Calculated minimum direct gaps for crystals that contain indium

I ran 7 crystals that contain indium through ABINIT at the LDA level. The table gives their minimum direct gaps. The structures were relaxed first, with r2SCAN+D3(BJ). These calculations used them as they were. The mean atomic mass column comes straight from the formula, not from the calculations.

| crystal | mean atomic mass (u) | minimum direct gap (eV) |
|---|---|---|
| InSe (R3m) | 97 | 0.18 |
| InSe (P-6m2) | 97 | 0.17 |
| GaInS2 (P-6m2) | 62 | 0.91 |
| ScInSe3 (P3m1) | 79 | 1.14 |
| InPS4 (I222) | 46 | 1.97 |
| InS (P-6m2) | 73 | 0.59 |
| ScInTe3 (P3m1) | 109 | 0.51 |

There is a rough inverse trend. A larger minimum direct gap mostly comes with a lower mean atomic mass. It doesn't hold for every pair. ScInTe3 has a minimum direct gap of 0.51 eV and InSe (P-6m2) one of 0.17 eV. Still, the mean atomic mass of ScInTe3 (109 u) is higher than that of InSe (P-6m2) (97 u). The mean minimum direct gap is 1.16 eV for the 3 crystals that contain sulfur. For all others it is 0.50 eV.